Minimum direct gap and mean nearest-neighbour distance across crystals with the half-Heusler structure

Ran 10 crystals with the half-Heusler structure in VASP 6.6.1 with rSCAN. The table lists the resulting minimum direct gap and mean nearest-neighbour distance. Mean atomic mass is not a calculated result. It follows from the formula.

| crystal | minimum direct gap (eV) | mean atomic mass (u) | mean nearest-neighbour distance (Å) |
|---|---|---|---|
| HfNF | 4.69 | 70.50 | 2.214 |
| TiNF | 2.60 | 26.96 | 2.118 |
| YPtSb | 0.45 | 135.25 | 2.851 |
| LiMgP | 3.14 | 20.74 | 2.586 |
| LiZnP | 2.19 | 34.43 | 2.467 |
| VCoSi | 1.33 | 45.99 | 2.328 |
| HfPtSi | 2.47 | 133.89 | 2.625 |
| LiCdP | 1.10 | 50.11 | 2.638 |
| TiPtGe | 1.94 | 105.19 | 2.576 |
| ZrNF | 4.24 | 41.41 | 2.240 |

As minimum direct gap goes up, mean nearest-neighbour distance mostly goes down. A few rows do not fit. Not all pairs follow. For LiMgP, minimum direct gap is 3.14 eV and mean nearest-neighbour distance is 2.586 Å. For VCoSi, minimum direct gap is 1.33 eV and mean nearest-neighbour distance is 2.328 Å. So the larger minimum direct gap comes with the larger mean nearest-neighbour distance here.

A further exception is HfPtSi versus TiPtGe. HfPtSi has minimum direct gap 2.47 eV and mean nearest-neighbour distance 2.625 Å. TiPtGe has minimum direct gap 1.94 eV and mean nearest-neighbour distance 2.576 Å. The larger minimum direct gap goes with the larger mean nearest-neighbour distance here too. Mean nearest-neighbour distance runs from 2.118 Å for TiNF up to 2.851 Å for YPtSb. One element changes down a group: TiNF 2.118 Å, ZrNF 2.240 Å, HfNF 2.214 Å. Mean nearest-neighbour distance does not rise or fall steadily.